Crystals of four elements: volume per atom and band gap

Calculated with RPBE in SIESTA 5.4.2: volume per atom and band gap for 14 crystals of four elements.

```
crystal             volume per atom (Å³)  band gap (eV)
La2ZnAgSb4 (P-4m2)                  27.9          0.000
Al2GaSbAs2 (P3m1)                   26.8          0.000
SiSnPbC (P3m1)                      23.7          0.000
GaCuSeS (Cc)                        22.3          0.387
Cu2ZnSnS4 (I-42m)                   21.7          0.000
ZrTiSi2O8 (P3)                      20.3          3.992
TaNbAsP (Pmm2)                      17.2          0.000
Ba2YNbO6 (Fm-3m)                    15.8          2.884
Ba2TiSnO6 (P4mm)                    14.6          1.756
Mg2HfTiO6 (P4/mmm)                  12.7          1.180
Sc2TaNbO8 (P2)                      12.2          3.485
Co3Ni3WMo (P-6m2)                   12.0          0.000
ZrTiNbN3 (Imm2)                     11.1          0.000
Ta3AlSi2C5 (Cm)                     11.0          0.000
```

The volume per atom of La2ZnAgSb4, 27.9 Å³, is the largest in the table. That of Ta3AlSi2C5, 11.0 Å³, is the smallest. Between volume per atom and band gap the table shows no evident link.

RPBE usually gives volumes slightly larger than measured, and so densities slightly too low.